## A worked example: shear modulus, effective hole mass and birefringence in crystals that contain potassium

We calculated the shear modulus, effective hole mass and birefringence of 10 crystals that contain potassium with PBEsol, running the calculations in the unnamed plane-wave code. The table gathers the results.

```json
[
  {"crystal": "KMgScN2", "structure": "P-4m2", "shear modulus (GPa)": 22.63, "hole mass (mₑ)": 1.6, "birefringence, extraordinary less ordinary index": -0.42},
  {"crystal": "KInS2", "structure": "I4/mcm", "shear modulus (GPa)": 15.34, "hole mass (mₑ)": 1.0, "birefringence, extraordinary less ordinary index": 0.32},
  {"crystal": "K2BrClO6", "structure": "R3m", "shear modulus (GPa)": 11.00, "hole mass (mₑ)": 2.0, "birefringence, extraordinary less ordinary index": -0.13},
  {"crystal": "KTiTlF6", "structure": "P3m1", "shear modulus (GPa)": 10.46, "hole mass (mₑ)": 2.0, "birefringence, extraordinary less ordinary index": -0.04},
  {"crystal": "K4Br3Cl", "structure": "Im-3m", "shear modulus (GPa)": 10.02, "hole mass (mₑ)": 1.0, "birefringence, extraordinary less ordinary index": 0.00},
  {"crystal": "K4IBr2Cl", "structure": "I4/mmm", "shear modulus (GPa)": 9.13, "hole mass (mₑ)": 0.8, "birefringence, extraordinary less ordinary index": -0.01},
  {"crystal": "K4I2BrCl", "structure": "I4/mmm", "shear modulus (GPa)": 8.45, "hole mass (mₑ)": 0.7, "birefringence, extraordinary less ordinary index": 0.02},
  {"crystal": "K4I3Cl", "structure": "Im-3m", "shear modulus (GPa)": 7.90, "hole mass (mₑ)": 0.7, "birefringence, extraordinary less ordinary index": 0.00},
  {"crystal": "K2Na3I5", "structure": "I4/mmm", "shear modulus (GPa)": 7.37, "hole mass (mₑ)": 1.1, "birefringence, extraordinary less ordinary index": -0.01},
  {"crystal": "K3I2Cl", "structure": "P-3m1", "shear modulus (GPa)": 7.12, "hole mass (mₑ)": 1.1, "birefringence, extraordinary less ordinary index": -0.01}
]
```

Of all the crystals listed, KInS2 has the highest birefringence and KMgScN2 the lowest birefringence, with 0.32 and -0.42. There is a tendency here, though not a strict law. A larger effective hole mass generally goes with a lower birefringence. Not every pair follows this rule. KInS2 has a larger effective hole mass than K4I3Cl (1.0 mₑ against 0.7 mₑ), yet its birefringence is higher: 0.32 against 0.00. It is worth remembering that not all of these crystals may be possible to make. Calculations like these cannot tell us that, and some exist only on paper.